# Calculated volume per atom and density for crystals that contain silicon

The table below lists the volume per atom and density of 7 crystals that contain silicon, calculated with rigid-ion Morse in LAMMPS 22 Jul 2025. The mean atomic mass is not a result of the calculations. It follows directly from the chemical formula.

\begin{tabular}{lrrrr}
\hline
crystal & structure & volume per atom (Å³) & density (g/cm³) & mean atomic mass (u) \\
\hline
SiO2 & fluorite & 8.184 & 4.063 & 20.03 \\
Ti3SiO8 & C2/m & 9.913 & 4.183 & 24.97 \\
Zn4SiGeO8 & P3m1 & 10.717 & 5.426 & 35.02 \\
Mg3ZnSiGeO8 & P3m1 & 11.012 & 3.953 & 26.21 \\
SiO2 & P6\_222 & 13.846 & 2.402 & 20.03 \\
Si3GeO8 & P-4m2 & 17.926 & 2.199 & 23.74 \\
SnSiO4 & C2/c & 18.400 & 3.171 & 35.13 \\
\hline
\end{tabular}

As a rule, though not without exception, a crystal with a higher density has a smaller volume per atom. An exception: Zn4SiGeO8 has a higher density than SiO2 (fluorite) (5.426 g/cm³ and 4.063 g/cm³), but the volume per atom of Zn4SiGeO8, 10.717 Å³, is larger than that of SiO2 (fluorite), 8.184 Å³. The mean atomic mass of Zn4SiGeO8 is 35.02 u, that of SiO2 (fluorite) is 20.03 u. This difference outweighs the larger volume per atom of Zn4SiGeO8, and so Zn4SiGeO8 is denser than SiO2 (fluorite). The density ranges from 2.199 g/cm³ for Si3GeO8 to 5.426 g/cm³ for Zn4SiGeO8.